## Band gaps: results for crystals that contain sodium

This table covers 9 crystals that contain sodium. Listed are band gaps, calculated at the PBE0@PBE level with GPAW 26.7.0. Before the calculations, each structure was relaxed with PBE. The mean atomic mass is not a calculated result. It follows from the formula.

| crystal | structure | mean atomic mass (u) | band gap (eV) |
|---|---|---|---|
| Cs2NaInF6 | Fm-3m | 51.76 | 8.3 |
| Cs2NaBiF6 | Fm-3m | 61.18 | 7.2 |
| NaYO2 | R-3m | 35.97 | 6.6 |
| NaNbO3 | R3c | 32.78 | 5.4 |
| NaLi7O4 | R-3m | 11.30 | 4.4 |
| NaYS2 | R-3m | 44.00 | 4.1 |
| NaLaSn2O6 | Fm-3m | 49.53 | 3.7 |
| NaYSe2 | R-3m | 67.46 | 3.6 |
| K2NaNb3S9 | P3m1 | 44.56 | 2.1 |

Values of band gap range from 2.1 eV for K2NaNb3S9 to 8.3 eV for Cs2NaInF6. In this table, mean atomic mass and band gap show no clear relation. Calculations like these say nothing about whether every crystal here can be made, and some are known only on paper.